The table lists the transverse speed of sound, volume per atom and longitudinal speed of sound of 14 crystals of four elements, calculated with SevenNet-l3i5+D3(BJ) in SevenNet 0.13.0. The mean atomic mass follows from the formula alone and does not come from the calculations.

```
crystal,structure,transverse speed of sound (km/s),volume per atom (Å³),mean atomic mass (u),longitudinal speed of sound (km/s)
MgTi2NiO6,R3,4.1,10.248,27,7.785
Mg4ZnCdO6,Pm,4.0,10.130,31,7.252
ScTa2AlO8,P2,3.3,10.967,47,6.504
RbHf2AlO6,P4/mmm,3.6,14.433,57,6.345
Al6Cd4SO12,I-43m,2.8,15.262,36,6.027
Ba2TaGaO6,Fm-3m,3.3,13.304,62,5.912
ZnCdC2O6,R32,2.9,10.645,30,5.849
Ba2ZrPbO6,P4/mmm,3.3,15.625,67,5.731
Ti2NiPtGe2,P-4m2,2.4,15.897,82,5.239
LaTaSn2O6,C2/m,2.5,15.570,65,4.608
BaSrSO,R3m,2.5,23.891,68,4.551
ZrSi3Sn2O12,P1,2.5,14.720,34,4.137
LaAgTeO,P3m1,1.3,25.376,98,3.382
Hg3Sb2S2Cl8,C2/m,1.4,26.460,80,2.767
```

Of the crystals in the table, Hg3Sb2S2Cl8 has the largest volume per atom at 26.460 Å³, and Mg4ZnCdO6 has the smallest, at 10.130 Å³. Crystals with a higher mean atomic mass tend to have a larger volume per atom as well.

Ba2TaGaO6 and Al6Cd4SO12 go against this tendency. The mean atomic mass of Ba2TaGaO6 is higher (62 u against 36 u), while its volume per atom is smaller: 13.304 Å³ against 15.262 Å³. The same holds for ScTa2AlO8 and ZrSi3Sn2O12: although ScTa2AlO8 has a higher mean atomic mass, 47 u compared with 34 u, its volume per atom (10.967 Å³) is smaller than that of ZrSi3Sn2O12 (14.720 Å³). On average, the volume per atom is 21.871 Å³ for the 3 crystals that contain sulfur and 14.265 Å³ for the rest. For Ba2ZrPbO6 the mean atomic mass is 67 u and for BaSrSO it is 68 u, almost the same. Their volume per atom, at 15.625 Å³ and 23.891 Å³, is clearly different.